## Computed shear modulus, density, bulk modulus and Poisson's ratio across crystals of two elements

For 12 crystals of two elements, shear modulus, density, bulk modulus and Poisson's ratio were calculated with the unnamed code at the PBEsol level, and the results are collected below.

| crystal | shear modulus (GPa) | density (g/cm³) | bulk modulus (GPa) | Poisson's ratio |
|---|---|---|---|---|
| CaCl2 (Pnnm) | 12 | 2.25 | 21 | 0.258 |
| AlPd7 (Fm-3m) | 62 | 11.13 | 199 | 0.359 |
| AgPt (P4/mmm) | 50 | 15.99 | 191 | 0.381 |
| Nb2Si (CdI2 type) | 43 | 6.87 | 162 | 0.377 |
| Cr5W2 (C2/m) | 132 | 11.81 | 286 | 0.300 |
| WB3 (R-3m) | 247 | 9.90 | 300 | 0.177 |
| Ti2Zn (P6_3/mmc) | 49 | 5.74 | 122 | 0.323 |
| FeCo8 (I4/mmm) | 109 | 9.25 | 239 | 0.302 |
| Y2O3 (R-3c) | 65 | 5.25 | 147 | 0.308 |
| PaN (NiAs type) | 64 | 13.68 | 205 | 0.359 |
| Al6Ru (R-3) | 69 | 4.19 | 122 | 0.262 |
| CdTe (wurtzite) | 14 | 5.83 | 41 | 0.350 |

In general, the density is higher where the bulk modulus is higher, with some exceptions. The trend does not hold for WB3 and AgPt. Although WB3 has the higher bulk modulus (300 GPa against 191 GPa), its density is lower: 9.90 g/cm³ against 15.99 g/cm³. Another exception concerns FeCo8 and AlPd7. With 239 GPa against 199 GPa, FeCo8 has the higher bulk modulus of the two, but its density (9.25 g/cm³) is lower than that of AlPd7 (11.13 g/cm³). The highest density in the table belongs to AgPt, at 15.99 g/cm³, and the lowest to CaCl2, at 2.25 g/cm³.